Results for crystals of space group I-4m2: mean nearest-neighbour distance, Debye temperature and shear modulus

This table holds calculated mean nearest-neighbour distance, Debye temperature and shear modulus for 7 crystals of space group I-4m2, obtained with PBEsol in GPAW.

| crystal | mean nearest-neighbour distance (Å) | elastic Debye temperature (K) | shear modulus (GPa) |
|---|---|---|---|
| ScTaO4 | 1.99 | 430.48 | 56.2 |
| MgCu2SeS2 | 2.29 | 242.95 | 15.7 |
| Al3As2P | 2.42 | 418.99 | 41.2 |
| In3As2N | 2.43 | 252.19 | 28.2 |
| Al2GaSbAs2 | 2.51 | 322.26 | 35.4 |
| MnTe | 2.65 | 144.55 | 9.1 |
| KLiZnTe2 | 2.90 | 174.95 | 11.2 |

The shear modulus and the Debye temperature put the crystals in identical order. ScTaO4 had the highest Debye temperature, 430.48 K, and MnTe the lowest, 144.55 K.